A table of computed lattice parameter a and elastic constant C11 for crystals of space group P3m1 that contain sulfur

Computed values of the lattice parameter a and elastic constant C11 are given for 12 crystals of space group P3m1 that contain sulfur. We used PET-OMAD-S within UPET.

| crystal | a (Å) | C11 (GPa) |
|---|---|---|
| TiWSeS | 3.211 | 256 |
| Mg3Pb3SeS5 | 3.905 | 97 |
| Mg2Zn3Hg3S8 | 3.963 | 85 |
| Zn2CdTeS2 | 4.068 | 93 |
| MgCd2S3 | 4.082 | 86 |
| Zn2Cd4Se3S3 | 4.087 | 80 |
| ZnCd2TeS2 | 4.136 | 77 |
| Sn2PbSe2S | 4.195 | 85 |
| MgCd5Se3S3 | 4.197 | 75 |
| MgHg3Se2S2 | 4.210 | 70 |
| Mg3Cd3Se5S | 4.231 | 69 |
| Hg6Te3Se2S | 4.440 | 62 |

At 4.440 Å, Hg6Te3Se2S shows the largest lattice parameter a of the set. TiWSeS shows the smallest, with 3.211 Å. We observe an inverse trend between the elastic constant C11 and the lattice parameter a. Exceptions may occur. The trend does not hold for MgCd2S3 and Mg2Zn3Hg3S8. MgCd2S3 has an elastic constant C11 of 86 GPa, which is higher than the 85 GPa of Mg2Zn3Hg3S8. Its lattice parameter a of 4.082 Å is still larger than the 3.963 Å of Mg2Zn3Hg3S8.